**Crystals of four elements: band gaps**

The table below gives the band gaps of 19 crystals of four elements, as calculated with PBEsol in GPAW 26.7.0. All structures used here were first relaxed with r2SCAN. It should be understood that the mean atomic mass follows from the formula and is not a calculated result.

| crystal | structure | band gap (eV) | mean atomic mass (u) |
|---|---|---|---|
| ScAl2BiO6 | P-3m1 | 1.847 | 40 |
| SrTiAl2O6 | P4/mmm | 0.384 | 29 |
| HfTiSi2Ge2 | F222 | 0.000 | 71 |
| ZrTi6PtSi8 | Pm | 0.000 | 50 |
| HfSi2SnO8 | Imm2 | 2.724 | 40 |
| Mg3CdTe2S2 | Cmm2 | 1.280 | 63 |
| Sr2CuTeO6 | I4/m | 0.294 | 46 |
| LiHf2AlO6 | Pmm2 | 2.205 | 49 |
| Sc7Ga5Ge6O30 | P1 | 3.225 | 33 |
| Ti2TaPd3Ge3 | Amm2 | 0.000 | 90 |
| Sc2GeSnO7 | Cm | 3.528 | 36 |
| Ta3Ge2PbC2 | Cmm2 | 0.000 | 115 |
| MgSiAs2O8 | Amm2 | 2.066 | 28 |
| ZnCd3Te2Se2 | P3m1 | 0.200 | 102 |
| Ti2NbMoO8 | C222 | 0.000 | 34 |
| Be2GeSnBi4 | I-4 | 0.000 | 131 |
| AlCuRuW | Pmmm | 0.000 | 94 |
| Zn2GeSnAs4 | Ama2 | 0.000 | 78 |
| AlGa2As2P | P3m1 | 1.062 | 58 |

The mean band gap is 2.867 eV for the 3 crystals that contain scandium, as against 0.638 eV for the rest of the table. Taken as a whole, the table shows a smaller band gap for crystals whose mean atomic mass is higher. The tendency does not hold for Mg3CdTe2S2 and Ti2NbMoO8. With a mean atomic mass of 63 u, Mg3CdTe2S2 lies above Ti2NbMoO8 at 34 u, yet the band gap of Mg3CdTe2S2 is larger, with 1.280 eV against 0.000 eV.